The table collects the calculated band gaps of 14 crystals that contain silicon, obtained with TPSS as implemented in VASP. The calculations were carried out on structures that had already been relaxed with LDA. Unlike the other quantities, the mean atomic mass was not calculated but derived from the formula.

| crystal | mean atomic mass (u) | band gap (eV) |
|---|---|---|
| ZrSi3O8 (P2/m) | 25 | 1.4 |
| SiGeO4 (I4_1md) | 27 | 3.5 |
| ZrSiO4 (I4_1md) | 31 | 3.2 |
| ZrSiGeO6 (P2) | 32 | 5.1 |
| SnSiO4 (I4_1md) | 35 | 2.8 |
| Si14GeSn (P-42m) | 37 | 0.3 |
| HfSiGeO6 (P2) | 42 | 5.0 |
| WSiGeO6 (P2) | 42 | 0.8 |
| Si14SnPb (P-42m) | 45 | 0.0 |
| Si2Ge3C (Imm2) | 48 | 0.0 |
| Ni2PdSi3 (P4mm) | 51 | 0.0 |
| ZrNbSiGe (Pmm2) | 71 | 0.0 |
| Si3Pb3C2 (P3m1) | 91 | 0.0 |
| PdPt2Si3 (P4mm) | 97 | 0.0 |

Averaged over the 7 crystals that contain oxygen, the band gap is 3.1 eV. For the other crystals, the average is 0.0 eV. In most cases, the band gap is smaller where the mean atomic mass is higher. The tendency does not hold for HfSiGeO6 and ZrSi3O8. With a mean atomic mass of 42 u, HfSiGeO6 exceeds ZrSi3O8 (25 u), but its band gap, 5.0 eV, is larger than that of ZrSi3O8, 1.4 eV. These calculations leave open whether every crystal listed can actually be prepared. Some of them exist only on paper.